The table below lists the minimum direct gap, ionisation energy, surface energy and electron affinity of 18 films with (001) faces, as calculated with PBEsol in Quantum ESPRESSO.

```
crystal         crystal structure    film  minimum direct gap (eV)  ionisation energy (eV)  surface energy (J/m²)  electron affinity (eV)
NaClO4(001)                  Cmcm  14.2 Å                     5.97                   7.612                   0.11                   2.055
NaBH4(001)               P4_2/nmc  14.5 Å                     5.82                   6.761                   0.16                   0.938
NaCl(001)               rock salt   8.4 Å                     5.01                   6.697                   0.17                   1.683
WPbO4(001)                 I4_1/a  14.9 Å                     3.19                   7.079                   0.30                   4.026
ScNbO4(001)                  P2/c   5.1 Å                     2.85                   6.901                   1.18                   4.053
TiO2(001)                    Pnma  18.1 Å                     2.82                   6.649                   0.80                   3.972
NbInO4(001)                  P2/c  10.3 Å                     2.71                   6.783                   1.27                   4.083
Y2O3(001)                 P-42_1c   5.9 Å                     2.63                   4.127                   1.25                   1.638
Mg2ZnO3(001)                 C2/m  17.0 Å                     2.45                   5.604                   1.43                   3.578
MgGeO3(001)                  Pnma   5.0 Å                     2.45                   6.212                   1.28                   3.909
PbI2(001)                  rutile   9.5 Å                     2.22                   6.017                   0.16                   3.867
AlGaO3(001)                  C2/m  16.7 Å                     1.96                   6.708                   1.33                   4.762
Cs2Te(001)                   Pnma  17.1 Å                     1.77                   3.113                   0.18                   1.354
Cs2Se(001)                   Pnma  16.0 Å                     1.75                   2.900                   0.18                   1.192
CaTe(001)               rock salt  18.9 Å                     1.45                   4.619                   0.36                   3.168
RbAuTe(001)                  Pmma   7.2 Å                     1.17                   3.636                   0.10                   2.464
Mg3Zn2O5(001)                Immm   7.5 Å                     0.95                   4.114                   2.19                   3.165
Co2GeSeS2(001)               P2_1  16.6 Å                     0.29                   5.083                   0.92                   4.935
```

- In this set, the minimum direct gap is largest for NaClO4(001) and smallest for Co2GeSeS2(001), with values of 5.97 eV and 0.29 eV.
- As a rule, the crystals with the higher ionisation energy are also those with the larger minimum direct gap.
- This does not hold for Co2GeSeS2(001) and Cs2Te(001). The ionisation energy of Co2GeSeS2(001) is higher (5.083 eV against 3.113 eV), but its minimum direct gap is smaller (0.29 eV against 1.77 eV).
- The mean minimum direct gap is 5.60 eV among the 3 crystals that contain sodium and 2.04 eV among those that do not.
- The ionisation energy is nearly the same for NaCl(001) and AlGaO3(001), at 6.697 eV and 6.708 eV. Their minimum direct gap, however, is 5.01 eV and 1.96 eV.